Below you'll find 14 crystals of space group P-3m1 with their mean nearest-neighbour distance and density. These are calculated values. The method was r2SCAN+D4, run in VASP. The mean atomic mass is not a result of the calculations. It follows from the formula.

```json
[
  {"crystal": "Bi2Te", "mean nearest-neighbour distance (Å)": 3.1016, "density (g/cm³)": 8.7, "mean atomic mass (u)": 181.85},
  {"crystal": "BiTe", "mean nearest-neighbour distance (Å)": 3.0994, "density (g/cm³)": 8.0, "mean atomic mass (u)": 168.29},
  {"crystal": "Bi2Se", "mean nearest-neighbour distance (Å)": 3.0026, "density (g/cm³)": 8.8, "mean atomic mass (u)": 165.64},
  {"crystal": "MgZn2Au3", "mean nearest-neighbour distance (Å)": 2.6803, "density (g/cm³)": 12.8, "mean atomic mass (u)": 124.33},
  {"crystal": "Ga2TeSe", "mean nearest-neighbour distance (Å)": 2.4975, "density (g/cm³)": 5.2, "mean atomic mass (u)": 86.50},
  {"crystal": "Lu2SO2", "mean nearest-neighbour distance (Å)": 2.3327, "density (g/cm³)": 8.9, "mean atomic mass (u)": 82.80},
  {"crystal": "Pr2SO2", "mean nearest-neighbour distance (Å)": 2.4821, "density (g/cm³)": 6.2, "mean atomic mass (u)": 69.18},
  {"crystal": "BaMg2As2", "mean nearest-neighbour distance (Å)": 2.8223, "density (g/cm³)": 4.2, "mean atomic mass (u)": 67.16},
  {"crystal": "Pr2O3", "mean nearest-neighbour distance (Å)": 2.3738, "density (g/cm³)": 7.2, "mean atomic mass (u)": 65.96},
  {"crystal": "Si2SeS3", "mean nearest-neighbour distance (Å)": 2.3297, "density (g/cm³)": 3.3, "mean atomic mass (u)": 38.55},
  {"crystal": "CdH2O2", "mean nearest-neighbour distance (Å)": 1.2367, "density (g/cm³)": 5.0, "mean atomic mass (u)": 29.28},
  {"crystal": "CaH2O2", "mean nearest-neighbour distance (Å)": 1.2455, "density (g/cm³)": 2.3, "mean atomic mass (u)": 14.82},
  {"crystal": "Mg3H4O5", "mean nearest-neighbour distance (Å)": 1.3337, "density (g/cm³)": 2.7, "mean atomic mass (u)": 13.08},
  {"crystal": "MgH2O2", "mean nearest-neighbour distance (Å)": 1.1867, "density (g/cm³)": 2.5, "mean atomic mass (u)": 11.66}
]
```

For mean nearest-neighbour distance, Bi2Te is at the top with 3.1016 Å. MgH2O2 is at the bottom with 1.1867 Å. Crystals with a larger mean nearest-neighbour distance mostly have a higher mean atomic mass as well. It is a tendency, not a strict rule. Against this, BaMg2As2 has a larger mean nearest-neighbour distance than Ga2TeSe (2.8223 Å against 2.4975 Å). Its mean atomic mass, 67.16 u, is lower than that of Ga2TeSe, 86.50 u. A further case is Mg3H4O5 next to CdH2O2. The mean nearest-neighbour distance is 1.3337 Å for Mg3H4O5 and 1.2367 Å for CdH2O2, which makes it larger for Mg3H4O5. The mean atomic mass of Mg3H4O5, at 13.08 u, is still lower than that of CdH2O2, at 29.28 u.